The table below lists volume per atom and density for 10 crystals that contain silicon, calculated with PBEsol in VASP 6.6.1.

```
crystal,structure,volume per atom (Å³),density (g/cm³)
CaPd2Si2,Fmmm,17.080,6.0
Ir8Si7Ge,R3,13.373,14.0
Cr2Co2SiGe,P-3m1,11.452,7.8
Si5Sn3,Cm,24.944,4.1
Pt6Si5,P2_1/m,15.126,13.1
MgCu2SiS4,Pmn2_1,18.307,3.5
V2Co2SiGe,P-4m2,13.149,6.7
CoNi2PdSi8,Pmm2,13.488,5.2
Mg3Si,P6_3/m,20.030,2.1
ZrTi2TaSi4,Fmmm,15.317,6.5
```

On the whole, the density falls as the volume per atom rises: where the volume per atom is larger, the density is mostly lower. For Ir8Si7Ge and Cr2Co2SiGe the order is different: Ir8Si7Ge has the larger volume per atom (13.373 Å³ versus 11.452 Å³), while its density (14.0 g/cm³) is higher than that of Cr2Co2SiGe (7.8 g/cm³). The higher density of Ir8Si7Ge compared with Cr2Co2SiGe is explained by atomic mass alone. Its atoms weigh 112.9 u on average, against 53.8 u for Cr2Co2SiGe, and this outweighs its larger volume per atom, because density is mean atomic mass over volume per atom. A pair close in volume per atom but not in density is Ir8Si7Ge and V2Co2SiGe: volume per atom 13.373 Å³ and 13.149 Å³, density 14.0 g/cm³ and 6.7 g/cm³. Averaged over the 3 crystals that contain germanium, the volume per atom is 12.658 Å³. For the rest it is 17.756 Å³.